The following table gives calculated values for the substitution energy, density of states near the Fermi level and distance to the site's neighbours of 9 germanium-doped crystals. All values come from PBEsol calculations performed in the unnamed code.

```
crystal   crystal structure                      defect  substitution energy (eV)  DOS within 0.4 eV of the Fermi level (states/eV per atom)  mean distance to neighbours (Å)
MoSi2                I4/mmm  Ge-doped, cell of 27 atoms                      0.67                                                      0.125                           2.6330
WMoSi4                 Imma  Ge-doped, cell of 36 atoms                      0.70                                                      0.128                           2.6366
Ga3Te4             I4_1/amd  Ge-doped, cell of 28 atoms                      0.32                                                      0.299                           2.8906
TiSi                   Pnma  Ge-doped, cell of 32 atoms                      0.40                                                      0.402                           2.5890
Pd5SnP               P4/mmm  Ge-doped, cell of 28 atoms                      0.62                                                      0.404                           2.7843
Sc3InN                Pm-3m  Ge-doped, cell of 35 atoms                     -0.31                                                      0.469                           3.0786
Zr5Si3             P6_3/mcm  Ge-doped, cell of 48 atoms                      0.02                                                      0.516                           2.9215
Ti10Ga6C              P-31m  Ge-doped, cell of 51 atoms                     -0.83                                                      0.909                           2.8109
Nb3Sn                 Pm-3n  Ge-doped, cell of 32 atoms                     -0.47                                                      1.125                           2.8519
```

At the upper end of the range of densities of states near the Fermi level stands Ge-doped Nb3Sn with 1.125 states/eV per atom, and at the lower end Ge-doped MoSi2 with 0.125 states/eV per atom. A higher density of states near the Fermi level is usually accompanied by a lower substitution energy in this table. Not every crystal fits. Ge-doped Pd5SnP has a higher density of states near the Fermi level than Ge-doped Ga3Te4 (0.404 states/eV per atom against 0.299 states/eV per atom), but a higher substitution energy (0.62 eV against 0.32 eV). A mean density of states near the Fermi level of 0.293 states/eV per atom is found for the 4 entries that contain silicon, against 0.641 states/eV per atom for the rest of the table. The energies listed refer to neutral defects and to exchange of atoms with the pure elements.